The electron affinity and minimum direct gap shown here were obtained from PBEsol calculations in GPAW 26.7.0 for 8 films that contain tin.

<table>
<tr><th>crystal</th><th>crystal structure</th><th>film</th><th>electron affinity (eV)</th><th>minimum direct gap (eV)</th></tr>
<tr><td>GeSnO4(010)</td><td>P2_1/c</td><td>9.3 Å</td><td>6.36</td><td>1.7</td></tr>
<tr><td>Cd2SnO4(010)</td><td>Pbam</td><td>14.9 Å</td><td>5.37</td><td>0.6</td></tr>
<tr><td>ZnSnP2(110)</td><td>I-42d</td><td>4.0 Å</td><td>4.29</td><td>1.5</td></tr>
<tr><td>ZnSnTe3(11-20)</td><td>R3m</td><td>4.2 Å</td><td>4.08</td><td>1.0</td></tr>
<tr><td>GeSnPbC(11-20)</td><td>R3m</td><td>4.1 Å</td><td>4.03</td><td>0.6</td></tr>
<tr><td>NaSnS2(11-20)</td><td>R-3m</td><td>7.7 Å</td><td>3.71</td><td>1.3</td></tr>
<tr><td>SiGeSn(010)</td><td>Cm</td><td>6.2 Å, H-capped</td><td>3.31</td><td>1.4</td></tr>
<tr><td>Mg5Zn3Sn2O10(11-20)</td><td>–</td><td>8 Å, Sn at the surface</td><td>2.70</td><td>2.6</td></tr>
</table>

GeSnO4(010) had the largest electron affinity of all the crystals, 6.36 eV, whereas the electron affinity of Mg5Zn3Sn2O10(11-20) was the smallest, 2.70 eV. The minimum direct gap and the electron affinity did not appear to be related in any clear way.